## Calculated ionisation energy, minimum direct gap and electron affinity of films with (11-20) faces that contain sulfur

Here we look at 8 films with (11-20) faces that contain sulfur. Their ionisation energy, minimum direct gap and electron affinity, given in the table, come from calculations with HSE06@PBE carried out in GPAW. The calculations were done on structures relaxed beforehand with a separate method, PBE.

| crystal | crystal structure | film | ionisation energy (eV) | minimum direct gap (eV) | electron affinity (eV) |
|---|---|---|---|---|---|
| ZnCdSeS(11-20) | P3m1 | 6.2 Å | 6.673 | 2.940 | 3.7 |
| InAgS2(11-20) | R-3m | 7.6 Å | 7.194 | 3.569 | 3.6 |
| CdS(11-20) | wurtzite | 4.2 Å | 6.855 | 3.232 | 3.6 |
| Zn2SeS(11-20) | R3m | 5.9 Å | 6.602 | 3.152 | 3.5 |
| MgHgS2(11-20) | R3m | 4.1 Å | 6.865 | 3.755 | 3.4 |
| ZnS(11-20) | wurtzite | 7.7 Å | 7.057 | 3.752 | 3.3 |
| MgZnSeS(11-20) | P3m1 | 6.1 Å | 6.725 | 3.616 | 3.1 |
| LaBiS3(11-20) | P3m1 | 9.2 Å | 5.712 | 2.742 | 3.0 |

There is a general tendency for the ionisation energy to be higher in crystals whose minimum direct gap is larger, even if not every pair follows it. One exception is MgHgS2(11-20) compared with InAgS2(11-20). Its minimum direct gap of 3.755 eV exceeds the 3.569 eV of InAgS2(11-20), while its ionisation energy of 6.865 eV is lower than the 7.194 eV of InAgS2(11-20). The ionisation energy is highest for InAgS2(11-20), at 7.194 eV, and lowest for LaBiS3(11-20), at 5.712 eV.